## Net spin moment per atom and band gap for a set of crystals that contain iron

For 8 crystals that contain iron, the table gives the net spin moment per atom and band gap as calculated with mBJ. The calculations were run in VASP 6.6.1. The crystal structures were relaxed beforehand with a different method, PBEsol. The mean atomic mass needs no calculation of this kind, since it follows from the formula of each crystal.

| crystal | structure | mean atomic mass (u) | net moment per atom (μB) | band gap (eV) |
|---|---|---|---|---|
| AlFe2SbO6 | R3 | 35.6 | 0.000 | 0.479 |
| FePO3 | R3m | 27.0 | 0.000 | 1.709 |
| AlFeBi2O6 | R3 | 59.7 | 0.500 | 2.188 |
| CdFeC2O6 | R-3 | 28.8 | 0.400 | 2.279 |
| LiFeS2O8 | C2/m | 21.2 | 0.417 | 2.368 |
| K2FeO4 | Cmcm | 28.3 | 0.286 | 2.457 |
| MgFeF4 | Cmmm | 26.0 | 0.667 | 2.965 |
| K3FeF6 | Fm-3m | 28.7 | 0.500 | 3.914 |

There is a general tendency for the band gap and the net spin moment per atom to rise together, though not in every case. Compare K2FeO4 and AlFeBi2O6: the band gap is larger for K2FeO4 (2.457 eV, against 2.188 eV), but the net spin moment per atom is smaller (0.286 μB, against 0.500 μB).